## Crystals of space group I-42d: mean nearest-neighbour distance and formation energy

We tabulate the mean nearest-neighbour distance and formation energy for 6 crystals of space group I-42d. Every entry was calculated. The method is r2SCAN+D3(BJ), and the program is VASP.

```
crystal  mean nearest-neighbour distance (Å)  formation energy (eV/atom)
AlAuTe2                                2.652                      −0.312
MgPbP2                                 2.547                      −0.199
AlAuSe2                                2.444                      −0.542
SnS2                                   2.405                      −0.481
AlAuS2                                 2.314                      −0.754
MgSiP2                                 2.312                      −0.525
```

The mean nearest-neighbour distance ranges from 2.312 Å to 2.652 Å. The low end is MgSiP2. The high end is AlAuTe2. The formation energy mostly grows with the mean nearest-neighbour distance. A few crystals may break this pattern. Compare AlAuTe2 with MgPbP2. The mean nearest-neighbour distance is larger for AlAuTe2, at 2.652 Å against 2.547 Å. The formation energy of AlAuTe2, −0.312 eV/atom, is nevertheless lower than that of MgPbP2, −0.199 eV/atom.